Listed below are the change in volume per atom and substitution energy of 10 point defects in crystals that contain silver, as obtained from calculations at the PET-OMat-S level with UPET 0.3.1.

| crystal | crystal structure | defect | change in volume (%) | substitution energy (eV) |
|---|---|---|---|---|
| Al4CoAg | R-3m | Ga-doped, cell of 24 atoms | 2.3 | 0.815 |
| Li3Mg3Ag2 | Amm2 | Sn-doped, cell of 32 atoms | 0.9 | −0.467 |
| Ag4TeSe5 | I4/m | Cl-doped, cell of 30 atoms | 0.7 | −1.136 |
| CuAgS | Cmcm | Mn-doped, +1.5% biaxial strain in the (001) plane, cell of 24 atoms | 1.0 | 0.199 |
| Ag2O3 | Fdd2 | Bi-doped, cell of 30 atoms | 2.2 | −2.874 |
| Ag | hcp | Zn-doped, cell of 36 atoms | −0.4 | −0.200 |
| ZnAg2SiS4 | Pc | Cl-doped, cell of 32 atoms | 1.7 | 0.142 |
| AgInTe2 | I-42d | Zn-doped, cell of 32 atoms | −1.7 | 0.200 |
| NaSc2AgTe2Se2 | P4/mmm | Zn-doped, cell of 32 atoms | −0.4 | −0.434 |
| Al6Ag | C2/m | Zn-doped, cell of 28 atoms | −0.6 | 0.032 |

Among the crystals in the table, Ga-doped Al4CoAg has the highest substitution energy, at 0.815 eV, and Bi-doped Ag2O3 has the lowest substitution energy, at −2.874 eV. Taken across the table, substitution energy and change in volume per atom vary without any evident pattern between them. Although Mn-doped CuAgS and Zn-doped AgInTe2 are close in substitution energy, at 0.199 eV and 0.200 eV, their change in volume per atom differs markedly, being 1.0 % and −1.7 % respectively.